We calculated the lattice parameter b, effective hole mass and lattice parameter a of 13 crystals of space group Fmm2 that contain selenium with PBE, using VASP, and collect the values below.

```
crystal	b (Å)	hole mass (mₑ)	a (Å)
Zn2Cd2Te3Se	8.8883	0.149	8.846
Zn2Cd2TeSe3	8.5863	0.160	8.531
Zn3CdTe2Se2	8.6224	0.164	8.588
Zn2Cd2Se3S	8.3228	0.213	8.277
Zn3CdSe2S2	8.0999	0.265	8.059
Zn2Cd2SeS3	8.1251	0.301	8.071
MgZnCd2Se2S2	8.3619	0.330	8.294
Mg2Zn2TeSe3	8.4740	0.359	8.435
Mg2Zn2TeSe2S	8.3588	0.393	8.350
Ga2Tl2Te3Se	12.0648	0.522	6.824
Sc2Ag2TeSe3	8.8469	0.820	8.778
Na3SbSe2S2	10.8672	0.833	9.931
Li3PSe2S2	8.1878	1.198	8.160
```

The effective hole mass spans from 0.149 mₑ for Zn2Cd2Te3Se to 1.198 mₑ for Li3PSe2S2. The effective hole mass and the lattice parameter a show no clear relation in this table. The mean effective hole mass is 0.259 mₑ for the 9 crystals that contain zinc and 0.843 mₑ for the remaining ones.